# Results for point defects in crystals that contain gallium: maximum atomic spin moment and maximum gap near the Fermi level

This entry records the maximum atomic spin moment and maximum gap near the Fermi level of 8 point defects in crystals that contain gallium. The values came from PBE calculations run in SIESTA 5.4.2. Geometry: relaxed with PBEsol prior to the calculations recorded here.

```
crystal,crystal structure,defect,max. spin moment of an atom (μB),max. gap near the Fermi level (eV)
AlGaInN3,Imm2,"In vacancy, cell of 29 atoms",0.7,0.833
GaAlN2,Pmc2_1,"Al vacancy, cell of 31 atoms",0.6,2.360
Sc2GaInO6,R3,"Sc vacancy (site 2 of 2), cell of 39 atoms",0.5,2.804
Y2GaN3,P3m1,"C-doped, cell of 24 atoms",0.5,0.581
AlGaIn2O6,P-6m2,"Cd-doped, cell of 40 atoms",0.2,1.581
Al2GaInSe6,P1,25% Ti,0.8,0.888
AlGaInP3,Imm2,"In vacancy, cell of 29 atoms",0.2,1.235
MgGa2GeN4,Pmm2,"Bi-doped, +2% biaxial strain in the (001) plane, cell of 32 atoms",0.2,0.751
```

No clear relation between the maximum gap near the Fermi level and the maximum atomic spin moment was seen in this table. Of the crystals in the table, the Sc vacancy in Sc2GaInO6 had the largest maximum gap near the Fermi level (2.804 eV) and C-doped Y2GaN3 the smallest maximum gap near the Fermi level (0.581 eV).